Calculated defect formation energy and outward shift of the neighbours of point defects in crystals that contain hafnium

Calculations with PBEsol in VASP provided the defect formation energy and outward shift of the neighbours of 9 point defects in crystals that contain hafnium, which are listed in the table below.

| crystal | crystal structure | defect | defect formation energy (eV) | mean outward shift of neighbours (Å) |
|---|---|---|---|---|
| ZrHf3C2N2 | Pmm2 | Hf vacancy (site 2 of 3), cell of 31 atoms | 5.54 | 0.106 |
| Hf2TiN3 | I4/mmm | Hf vacancy, cell of 29 atoms | 2.92 | 0.086 |
| HfTaC2 | R-3m | C vacancy, cell of 27 atoms | 0.94 | 0.079 |
| ZrHf3O8 | I-42m | O vacancy (10-fold site), cell of 23 atoms | 6.14 | −0.060 |
| ZrHf3N4 | Pmmm | Hf vacancy (site 1 of 2), cell of 31 atoms | 2.79 | 0.062 |
| HfSnO4 | Cmmm | Hf-on-Sn antisite, cell of 24 atoms | −5.42 | 0.001 |
| Hf2N2O | I4/mmm | N vacancy, cell of 24 atoms | 4.43 | 0.061 |
| Hf3C2N | I4/mmm | C-on-N antisite, cell of 30 atoms | 2.01 | −0.009 |
| HfTiPb2O6 | Amm2 | Pb vacancy, cell of 29 atoms | 4.53 | 0.284 |

The largest outward shift of the neighbours in the table belongs to the Pb vacancy in HfTiPb2O6 (0.284 Å), the smallest to the O vacancy in ZrHf3O8 (−0.060 Å). Within this set, the defect formation energy does not follow the outward shift of the neighbours in any clear way.

Only neutral defects are considered, and their energies assume atoms exchanged with the pure elements.